Crystals of space group Pbcn: band gaps

The band gaps of 6 crystals of space group Pbcn were computed at the r2SCAN level with the unnamed plane-wave code. The table below collects the results. The column for mean atomic mass was derived from the chemical formula, not calculated.

```
crystal  band gap (eV)  mean atomic mass (u)
Rh2O3              1.0                 50.76
Al2O3              6.6                 20.39
ZnF2               4.4                 34.46
Si3Ru2             0.7                 57.28
In2O3              1.6                 55.53
SnO2               2.1                 50.24
```

At 6.6 eV, Al2O3 showed the largest band gap of the table. Si3Ru2 showed the smallest band gap, at 0.7 eV. As a tendency, the band gap was smaller for crystals with a higher mean atomic mass. In2O3 was an exception when compared with Rh2O3. Its mean atomic mass was higher, 55.53 u against 50.76 u, and yet its band gap was larger, 1.6 eV against 1.0 eV.